A table of minimum optical phonon frequency and effective hole mass for crystals of four elements

The table gives calculated minimum optical phonon frequency and effective hole mass for 11 crystals of four elements. The calculations were done in the unnamed plane-wave code at the r2SCAN level. The mean atomic mass in the table is not a calculated result, since it follows directly from the formula.

```
crystal             mean atomic mass (u)  min. optical phonon at Γ (cm⁻¹)  hole mass (mₑ)
MgZn2Cd3O6 (P31m)                  49.02                               72            0.55
Mg2AlCuSe4 (I-42m)                 56.88                               68            0.97
AlGa2As2P (P3m1)                   57.87                               61            0.18
Cd2Ge2AsP3 (C2)                    67.24                               59            0.16
LiIn2AgS4 (I-4)                    59.09                               52            0.56
Li2YInO4 (I-4m2)                   35.20                               42            0.85
AlAg2BS4 (I-4)                     47.72                               37            0.91
TaNbV2O10 (Pm)                     38.27                               37            2.39
Zn2CdHgSe4 (R3m)                   94.96                               22            0.20
MgAg2GeSe4 (I-4)                   78.57                               21            0.38
CaHgSO (P6_3mc)                    72.18                               10            0.48
```

Most of the time, the crystals whose effective hole mass is larger are the ones whose mean atomic mass is lower. This does not hold for CaHgSO and AlGa2As2P, though: the effective hole mass of CaHgSO is larger (0.48 mₑ compared with 0.18 mₑ), yet its mean atomic mass is higher than that of AlGa2As2P (72.18 u compared with 57.87 u). The same thing happens with Mg2AlCuSe4 and Li2YInO4. Even though Mg2AlCuSe4 has the larger effective hole mass, at 0.97 mₑ versus 0.85 mₑ, its mean atomic mass is higher: 56.88 u for Mg2AlCuSe4 and 35.20 u for Li2YInO4. On average, the effective hole mass is 1.07 mₑ for the 4 crystals that contain oxygen and 0.48 mₑ for the rest.